### Calculated formation energy and shear modulus for crystals of space group C2/m that contain selenium

Using VASP with PBEsol, formation energy and shear modulus were calculated for 9 crystals of space group C2/m that contain selenium. The table gives the results.

| crystal | formation energy (eV/atom) | shear modulus (GPa) |
|---|---|---|
| Mg6TeSe5 | -1.18 | 41.5 |
| Mg6Te4SeS | -0.97 | 36.3 |
| Mg6Te5Se | -0.89 | 34.3 |
| NaLiY2Se4 | -1.71 | 27.2 |
| Tl2BiSbSe4 | -0.38 | 23.5 |
| Na2CdSnSe4 | -0.70 | 22.4 |
| Sb4Te3Se3 | -0.18 | 21.0 |
| BiTeSe | -0.21 | 13.3 |
| GeSn2Te2Se2 | -0.22 | 13.2 |

In general, the formation energy falls as the shear modulus rises, with a few departures. Not every pair fits. Mg6Te4SeS has 36.3 GPa for the shear modulus and NaLiY2Se4 has 27.2 GPa, but the formation energy of Mg6Te4SeS (-0.97 eV/atom) is higher than that of NaLiY2Se4 (-1.71 eV/atom). The 3 crystals that contain magnesium have a mean formation energy of -1.01 eV/atom. The others average -0.57 eV/atom. Of all entries, Sb4Te3Se3 has the highest formation energy (-0.18 eV/atom) and NaLiY2Se4 the lowest (-1.71 eV/atom).